The work function and density of states near the Fermi level of films that contain tantalum

This table brings together 12 films that contain tantalum and reports their work function and density of states near the Fermi level, which we compute with PBEsol in SIESTA. A prior relaxation with PBE supplies the crystal structures for these calculations.

```
crystal,crystal structure,film,work function (eV),DOS within 0.2 eV of the Fermi level (states/eV per atom)
TiTa(010),Cmmm,9.3 Å,4.17,1.9
Ta2C(10-10),CdI2 type,8.1 Å,3.23,0.8
TiTaAl4(010),Amm2,3.9 Å,3.94,0.7
TiTaSi4(110),F222,8.3 Å,4.05,0.6
TaNiSi2(100),Pmn2_1,6.1 Å,4.41,0.6
TaNb2CN2(010),Imm2,6.6 Å,3.01,0.5
Ta2NbCN2(010),Amm2,9.2 Å,4.35,0.5
TaWN2(11-20),P3m1,9.2 Å,3.66,0.4
TaNbC2(110),P4/mmm,6.7 Å,3.51,0.4
Ta3CN2(010),Ama2,13.6 Å,4.46,0.4
HfTaWC3(001),–,"10 Å, W at the surface",4.66,0.3
Ta2NbC3(001),I4/mmm,20.2 Å,3.76,0.3
```

TaNb2CN2(010) has the smallest work function of the set and HfTaWC3(001) the largest, with 3.01 eV and 4.66 eV. We find no clear connection between the work function and the density of states near the Fermi level among these crystals.